## Results for crystals with the wurtzite structure: lattice parameter c and maximum zone-centre phonon frequency without LO shift

The table lists lattice parameter c and maximum zone-centre phonon frequency without LO shift for 11 crystals with the wurtzite structure, calculated with AM05 in SIESTA.

```
crystal  c (Å)  max. phonon at Γ, no LO shift (cm⁻¹)
AlN       4.99                                   718
SiC       5.07                                   833
CdO       5.66                                   432
CuCl      6.25                                   263
CuBr      6.57                                   177
GaAs      6.62                                   267
AlAs      6.62                                   357
InP       6.86                                   325
CuI       6.99                                   153
InAs      7.11                                   215
InSb      7.62                                   179
```

InSb has the largest lattice parameter c (7.62 Å), AlN the smallest (4.99 Å). As a rule, though not without exceptions, a crystal with a larger lattice parameter c has a lower maximum zone-centre phonon frequency without LO shift. Not every pair follows this. For InP the lattice parameter c is 6.86 Å, for CuBr it is 6.57 Å, yet the maximum zone-centre phonon frequency without LO shift of InP, at 325 cm⁻¹, is higher than the 177 cm⁻¹ of CuBr. Crystals that contain indium, 3 in all, show a mean lattice parameter c of 7.20 Å. For the others the mean is 6.10 Å.